### Table of Fermi velocity, mean nearest-neighbour distance and density for crystals of space group P4/mmm

This table gives Fermi velocity, mean nearest-neighbour distance and density for 9 crystals of space group P4/mmm, all values calculated with LDA in Quantum ESPRESSO.

| crystal | mean Fermi velocity (×10⁵ m/s) | mean nearest-neighbour distance (Å) | density (g/cm³) |
|---|---|---|---|
| HfTiCN | 6.96 | 2.18 | 9.943 |
| ZrMoN2 | 5.19 | 2.19 | 8.415 |
| BaPdO2 | 2.92 | 2.20 | 7.550 |
| InAuO | 6.24 | 2.31 | 10.980 |
| NiSi | 5.01 | 2.43 | 6.720 |
| ZrHfSiB | 6.83 | 2.53 | 7.946 |
| TaNbSi2 | 5.52 | 2.53 | 8.440 |
| Ti2CuRu | 2.65 | 2.61 | 7.937 |
| ZrHfSiGe | 4.11 | 2.65 | 8.207 |

In most cases the density is higher where the Fermi velocity is higher. NiSi departs from this: its Fermi velocity is higher than that of Ti2CuRu (5.01 ×10⁵ m/s against 2.65 ×10⁵ m/s), yet its density is lower (6.720 g/cm³ against 7.937 g/cm³). ZrHfSiB and ZrMoN2 also depart from the tendency: ZrHfSiB has the higher Fermi velocity (6.83 ×10⁵ m/s against 5.19 ×10⁵ m/s), yet its density is lower (7.946 g/cm³ against 8.415 g/cm³). The 3 crystals that contain hafnium have a mean Fermi velocity of 5.97 ×10⁵ m/s, the others one of 4.59 ×10⁵ m/s.